Calculated band gaps of crystals of space group P6_422

We calculated the band gaps for 6 crystals of space group P6_422 and collected the results in the table below. The method was r2SCAN, and the program was VASP 6.6.1. As a first step, done beforehand, the crystal structures had been relaxed with PBEsol. We did not calculate the mean atomic mass. It came straight from the formula of each crystal.

<table>
<tr><th>crystal</th><th>mean atomic mass (u)</th><th>band gap (eV)</th></tr>
<tr><td>VSi2</td><td>36</td><td>0.000</td></tr>
<tr><td>NbSi2</td><td>50</td><td>0.000</td></tr>
<tr><td>TaSi2</td><td>79</td><td>0.000</td></tr>
<tr><td>GeO2</td><td>35</td><td>3.683</td></tr>
<tr><td>TiO2</td><td>27</td><td>3.896</td></tr>
<tr><td>SiO2</td><td>20</td><td>6.124</td></tr>
</table>

The mean atomic mass and the band gap tended to move in opposite directions. Crystals whose mean atomic mass was higher mostly had a band gap that was smaller.